**Worked example: minimum direct gap, density and mean nearest-neighbour distance of crystals of space group P-3m1 that contain carbon**

Consider the 8 crystals of space group P-3m1 that contain carbon in the table below, whose minimum direct gap, density and mean nearest-neighbour distance have been obtained from PBEsol calculations run in the unnamed plane-wave code. Note that the column for the mean atomic mass comes from the formula alone and not from the calculations.

```
crystal,minimum direct gap (eV),density (g/cm³),mean nearest-neighbour distance (Å),mean atomic mass (u)
SiC5,2.644,3.40,1.586,14.7
SiCO4,2.048,2.10,1.456,17.3
Na2PdC2,0.796,3.27,1.950,35.3
K2PdC2,1.364,2.96,2.096,41.7
K2PtC2,0.904,4.22,2.098,59.5
Rb2PdC2,1.503,3.88,2.154,60.3
Hf2CN4,2.656,8.31,1.714,60.7
Cs2PdC2,1.714,4.65,2.213,79.3
```

- If we order the crystals by density, the mean atomic mass mostly increases along the list, so a higher density tends to come with a higher mean atomic mass.
- A case that runs against it is SiC5, whose density of 3.40 g/cm³ exceeds the 2.96 g/cm³ of K2PdC2, while its mean atomic mass of 14.7 u is lower than the value for K2PdC2, 41.7 u.
- The density of K2PdC2 is lower than that of SiC5 even though K2PdC2 has the heavier atoms. This is explained by the volume per atom, which is 23.415 Å³ for K2PdC2 and only 7.180 Å³ for SiC5. Because density equals mean atomic mass over volume per atom, the extra room taken by each atom of K2PdC2 more than cancels its extra mass.
- Consider Na2PdC2 3.27 g/cm³, K2PdC2 2.96 g/cm³, Rb2PdC2 3.88 g/cm³, Cs2PdC2 4.65 g/cm³. Although one element simply moves down its group, the density follows no steady trend.